## Calculated ionisation energy, electron affinity and mean nearest-neighbour distance for a set of films with (100) faces

Calculations with the unnamed plane-wave code at the PBEsol level supply the ionisation energy, electron affinity and mean nearest-neighbour distance of the 8 films with (100) faces assembled in the table.

| crystal | crystal structure | film | ionisation energy (eV) | electron affinity (eV) | mean nearest-neighbour distance (Å) |
|---|---|---|---|---|---|
| Ba6Sr5Pb4S15(100) | – | 11 Å, Pb at the surface | 4.79 | 3.720 | 2.92 |
| Cd6TeS5(100) | C2 | 6.3 Å | 5.58 | 4.080 | 2.49 |
| Li2MgZrO4(100) | I-4m2 | 8.4 Å | 5.36 | 1.525 | 2.04 |
| AlCu2BS4(100) | I-4 | 7.6 Å | 5.61 | 4.622 | 2.02 |
| TiWO4(100) | Imm2 | 8.0 Å | 3.53 | 3.321 | 1.82 |
| TiWO5(100) | Pmn2_1 | 7.6 Å | 6.97 | 4.853 | 1.78 |
| HfSiO4(100) | Pmn2_1 | 6.0 Å | 7.15 | 3.193 | 1.75 |
| V2O5(100) | Pmmn | 5.3 Å | 8.29 | 5.808 | 1.67 |

Taken together, the entries show the mean nearest-neighbour distance falling as the ionisation energy grows in most cases, so that a higher ionisation energy mostly goes with a smaller mean nearest-neighbour distance. One pair that goes against it is Cd6TeS5(100) and TiWO4(100). Although Cd6TeS5(100) has the higher ionisation energy, 5.58 eV compared with 3.53 eV, its mean nearest-neighbour distance of 2.49 Å is larger than the 1.82 Å of TiWO4(100). V2O5(100) has the smallest mean nearest-neighbour distance in the table, 1.67 Å, whereas that of Ba6Sr5Pb4S15(100), 2.92 Å, is the largest.